Films with (110) faces that contain ruthenium: work function and density of states near the Fermi level

We consider 12 films with (110) faces that contain ruthenium. Their work function and density of states near the Fermi level, given in the table, are results of PBEsol calculations carried out in SIESTA 5.4.2.

```
crystal          crystal structure                     film  work function (eV)  DOS within 0.2 eV of the Fermi level (states/eV per atom)
Fe5Ru2Si7(110)                   –  14 Å, Ru at the surface                4.93                                                       0.30
V3PtRu2(110)                     –  13 Å, Pt at the surface                4.83                                                       1.08
RuO2(110)                 I4_1/amd                    5.4 Å                4.72                                                       1.12
AgRu3(110)                  P4/mmm                    3.8 Å                4.69                                                       1.78
CrRu2Si(110)               Heusler                    8.3 Å                4.64                                                       0.92
ZnRu2Ge(110)                P4/mmm                    8.4 Å                4.57                                                       1.23
Ta5RuW4(110)                     –   9 Å, Ru at the surface                4.50                                                       0.79
Ta10CoRuW8(110)                  –   9 Å, Co at the surface                4.46                                                       0.84
FeRu2Sn(110)               Heusler                    6.5 Å                4.45                                                       1.06
VRu(110)                         –  13 Å, Ru at the surface                4.43                                                       1.31
HfTiRu2(110)                     –   9 Å, Ti at the surface                4.13                                                       0.73
Ti2CuRu(110)                P4/mmm                    6.5 Å                4.01                                                       0.98
```

Among these crystals, AgRu3(110) has the highest density of states near the Fermi level and Fe5Ru2Si7(110) the lowest. No consistent connection between the density of states near the Fermi level and the work function can be discerned in these data.